## The maximum atomic spin moments of crystals that contain barium

For 10 crystals that contain barium we tabulate the maximum atomic spin moments. These are computed results, obtained with LDA using GPAW. Note for reference: the atomic positions and cells were relaxed with PBEsol before these calculations were run. Bear in mind that the mean atomic mass is a property of the formula alone and not an output of the calculations.

```
crystal      structure  mean atomic mass (u)  max. spin moment of an atom (μB)
BaCo2As2        I4/mmm                    81                             0.001
BaMn2As2        I4/mmm                    79                             2.866
Ba2Fe4P3Br3       Amm2                    69                             2.188
Ba2TaVO6        P4/mmm                    60                             1.238
Ba2NiMoO6        Fm-3m                    53                             1.565
Ba2CoCuO6        P-3m1                    49                             0.645
Ba2VMnO6          Pmm2                    48                             3.007
BaSrNiMoO6       F-43m                    48                             1.566
BaMnF6            R-3m                    38                             2.652
BaMoP2O8          C2/m                    35                             1.546
```

Of the crystals listed, Ba2VMnO6 has the largest maximum atomic spin moment (3.007 μB) and BaCo2As2 the smallest (0.001 μB). In this table there is no clear relation between the mean atomic mass and the maximum atomic spin moment.